For each of 11 crystals of space group Fd-3m, the table gives the mean nearest-neighbour distance and maximum atomic spin moment as calculated with PBE in the unnamed code.

```
crystal   mean nearest-neighbour distance (Å)  max. spin moment of an atom (μB)
Fe3O4                                  1.9783                               3.7
Sm2Hf2O7                               2.1470                               5.0
Nd2Hf2O7                               2.1535                               2.9
MnS2                                   2.3401                               2.8
Ni                                     2.4327                               0.6
Co                                     2.4349                               1.9
MnSe2                                  2.4799                               2.9
FeCo                                   2.5259                               2.5
Rh                                     2.6657                               0.8
MnTe2                                  2.6907                               3.2
MgMnSe2                                2.7228                               4.3
```

The data show no systematic dependence of mean nearest-neighbour distance on maximum atomic spin moment. Of the crystals listed, Sm2Hf2O7 has the largest maximum atomic spin moment (5.0 μB) and Ni the smallest (0.6 μB). In the series MnS2 2.8 μB, MnSe2 2.9 μB, MnTe2 3.2 μB, only one element changes, descending its group, and the maximum atomic spin moment rises at every step.